Grüneisen parameter and volume per atom of crystals that contain aluminium

Listed below are Grüneisen parameter and volume per atom of 11 crystals that contain aluminium. Every value was calculated with PET-OMAD-S using UPET.

\begin{tabular}{lrrr}
\hline
crystal & structure & Grüneisen parameter at 300 K & volume per atom (Å³) \\
\hline
Al3GaSb4 & P-43m & 0.467 & 28.994 \\
Al2BSb3 & P3m1 & 0.507 & 25.204 \\
Al2InP2N & P3m1 & 0.595 & 18.558 \\
Li2AlGaTe4 & I-4 & 0.914 & 29.371 \\
LiAlSn & half-Heusler & 1.145 & 21.602 \\
BeAlNi2 & Heusler & 1.709 & 10.340 \\
Al2CoRu & P4/mmm & 1.721 & 12.268 \\
AlOs & CsCl type & 1.902 & 13.396 \\
AlCuPt2 & P4/mmm & 2.029 & 13.596 \\
InAlN2 & R-3m & 2.334 & 10.376 \\
AlAg & P4/mmm & 2.491 & 16.265 \\
\hline
\end{tabular}

As a rule, a larger Grüneisen parameter goes with a smaller volume per atom in this table. Compare AlAg with BeAlNi2: AlAg has the larger Grüneisen parameter, 2.491 against 1.709, and still its volume per atom (16.265 Å³) is larger than that of BeAlNi2 (10.340 Å³). Looking at the Grüneisen parameter alone, the range runs from 0.467 for Al3GaSb4 to 2.491 for AlAg.